**Calculated surface energy and mean nearest-neighbour distance of films that contain tungsten**

Below are 10 films that contain tungsten with their surface energy and mean nearest-neighbour distance. All values come from PET-MAD-S 1.6 calculations run in UPET 0.3.1.

```
crystal         crystal structure    film  surface energy (J/m²)  mean nearest-neighbour distance (Å)
GaW4S8(001)                 F-43m  14.7 Å                   0.54                                2.320
Ta2W2Mo(010)                 Fmm2   4.6 Å                   2.96                                2.640
WSi3C4(11-20)                P3m1   4.7 Å                   2.59                                1.830
WMoC(001)                  P2_1/c  12.1 Å                   3.30                                2.077
VW2Si4Ge2(010)               Fmmm  15.9 Å                   1.82                                2.557
VWN2(10-10)                 P-3m1   9.7 Å                   2.19                                2.041
NbW(010)                     Cmmm   9.0 Å                   2.81                                2.721
WPb2(0001)                 P6_222   7.6 Å                   0.56                                2.904
AlW2N(10-10)             P6_3/mmc  12.3 Å                   2.88                                2.233
NbW2(100)                  I4/mmm   8.0 Å                   3.57                                2.662
```

At the two ends of the surface energy range are NbW2(100), with 3.57 J/m², and GaW4S8(001), with 0.54 J/m². We see no clear link between the surface energy and the mean nearest-neighbour distance among these crystals.